Results for crystals of space group P3m1: effective electron mass and band gap

Calculations with LAK in VASP gave the effective electron mass and band gap listed here for 8 crystals of space group P3m1. The geometries used here came from an earlier relaxation with PBE+D3(BJ).

\begin{tabular}{lrr}
\hline
crystal & electron mass (mₑ) & band gap (eV) \\
\hline
Hf4SeS7 & 0.58 & 1.265 \\
Hf3SnSe5S3 & 0.55 & 1.067 \\
Zn2PBr & 0.25 & 0.433 \\
BaGeCO & 0.16 & 0.937 \\
TiSn3SeS7 & 0.89 & 0.548 \\
GaIn3TeSe3 & 0.12 & 0.765 \\
Hf3PtSe5S3 & 0.57 & 0.508 \\
SrGeCO & 0.18 & 1.395 \\
\hline
\end{tabular}

No clear relation between band gap and effective electron mass showed up in this table.